## Crystals that contain palladium: formation energy and density of states near the Fermi level

Here are 12 crystals that contain palladium, each with its formation energy and density of states near the Fermi level as calculated with LDA in SIESTA 5.4.2.

| crystal | structure | formation energy (eV/atom) | DOS within 0.2 eV of the Fermi level (states/eV per atom) |
|---|---|---|---|
| CoPdPt2Si4 | Pm | -0.70 | 0.26 |
| Au2PdSn2Sb | P-4m2 | 0.03 | 0.39 |
| Ag2PdH4 | I4/mmm | 0.01 | 0.06 |
| Cu3Pd | P6_3/mmc | -0.08 | 0.33 |
| NiHgPd2O4 | C2/m | -0.71 | 0.45 |
| Ni2Pd4Ge3 | Amm2 | -0.39 | 0.35 |
| In2AuPd2 | P3m1 | -0.38 | 0.38 |
| TaPd | CsCl type | -0.04 | 1.21 |
| PdSi2 | fluorite | -0.24 | 0.31 |
| PdSb2S6 | C2/m | -0.30 | 0.26 |
| InAu2Pd | P4/mmm | -0.28 | 0.40 |
| Ta3Pd2 | I4/mmm | -0.32 | 0.68 |

The highest formation energy belongs to Au2PdSn2Sb (0.03 eV/atom), the lowest formation energy to NiHgPd2O4 (-0.71 eV/atom). The formation energy and the density of states near the Fermi level show no clear relation in this table.